## A table of films with (100) faces with their minimum direct gap and mean nearest-neighbour distance

The table below lists the minimum direct gap and mean nearest-neighbour distance of 9 films with (100) faces, all calculated with PBEsol in the unnamed plane-wave code.

\begin{tabular}{lrrrr}
\hline
crystal & crystal structure & film & minimum direct gap (eV) & mean nearest-neighbour distance (Å) \\
\hline
LaSbO4(100) & Pbcn & 8.1 Å & 2.56 & 2.022 \\
BaSrCa2Sb2O(100) & I4mm & 4.8 Å & 0.78 & 2.688 \\
Cd2SeS(100) & P4/nmm & 8.0 Å & 0.70 & 2.556 \\
HfO2(100) & Pca2\_1 & 7.8 Å & 4.04 & 1.992 \\
Al2InAs2P(100) & I-4m2 & 8.1 Å & 1.35 & 2.431 \\
LiGeBO4(100) & I-4 & 11.3 Å & 3.58 & 1.574 \\
LaBiTeO2(100) & I4mm & 6.1 Å & 0.20 & 2.438 \\
Ga3As2P(100) & Imm2 & 3.9 Å & 1.77 & 2.336 \\
YTaO4(100) & P2\_1 & 15.3 Å & 2.93 & 2.008 \\
\hline
\end{tabular}

Here the two properties run against each other: where the mean nearest-neighbour distance is larger, the minimum direct gap is usually smaller. An exception appears with BaSrCa2Sb2O(100) and LaBiTeO2(100). Although BaSrCa2Sb2O(100) has the larger mean nearest-neighbour distance (2.688 Å against 2.438 Å), its minimum direct gap of 0.78 eV is larger than the 0.20 eV of LaBiTeO2(100). If we sort by minimum direct gap, HfO2(100) comes out on top with 4.04 eV and LaBiTeO2(100) ends up last with 0.20 eV.